Crystals that contain nickel: calculated maximum atomic spin moments

Using VASP 6.6.1, we computed the maximum atomic spin moments of 15 crystals that contain nickel at the RPBE level. The results are listed in the table. The crystal structures used in these calculations had been relaxed beforehand with PBE. The mean atomic mass is determined by the composition and is therefore not an outcome of the calculations.

```
crystal        structure  mean atomic mass (u)  max. spin moment of an atom (μB)
Ni4PdPt             R-3m                 89.38                             0.536
HfCoNiSi2          I-4m2                 70.46                             0.550
Fe2CoNi3Pt2         C2/m                 92.11                             2.959
Fe7Ni              Im-3m                 56.20                             2.614
NiPd             WC type                 82.56                             0.861
Y2TiNiO6          P2_1/c                 38.04                             1.539
LaNiO3              R-3c                 49.12                             0.468
NiAg              P4/mmm                 83.28                             0.346
MnFeNi4Pt2          C2/m                 91.96                             3.477
MnNi           CsCl type                 56.82                             3.552
Ni3Pt               C2/c                 92.79                             0.715
MnFe2CoNi2Pt2       C2/m                 91.64                             3.266
YNiO3               Pnma                 39.12                             0.764
FeNi4Pt2            R-3m                 97.25                             2.898
Fe7Co4Ni3         P4/mmm                 57.34                             2.791
```

Across the crystals listed, the mean atomic mass gives no reliable indication of the maximum atomic spin moment.

Whether all of these crystals can actually be made is not something these calculations can show, and some are known only on paper.